The band gaps of 6 crystals with the wurtzite structure were calculated with LAK in VASP 6.6.1, and the results are collected in the following table. Prior to these calculations, all structures were relaxed with PBE. Of the quantities in the table, the mean atomic mass alone is fixed by the formula and is not a calculated result.

| crystal | mean atomic mass (u) | band gap (eV) |
|---|---|---|
| SiC | 20.0 | 3.18 |
| AlN | 20.5 | 5.18 |
| AlP | 29.0 | 2.67 |
| GaN | 41.9 | 2.50 |
| SiGe | 50.4 | 1.06 |
| CdAs | 93.7 | 0.00 |

Band gap and mean atomic mass are negatively correlated in this set: crystals whose band gap is larger mostly have a lower mean atomic mass. The trend does not hold for AlN and SiC. Although the band gap of AlN, 5.18 eV, is larger than that of SiC, 3.18 eV, the mean atomic mass of AlN (20.5 u) is higher than that of SiC (20.0 u). With 5.18 eV, AlN has the largest band gap of all entries, whereas the band gap of CdAs, 0.00 eV, is the smallest.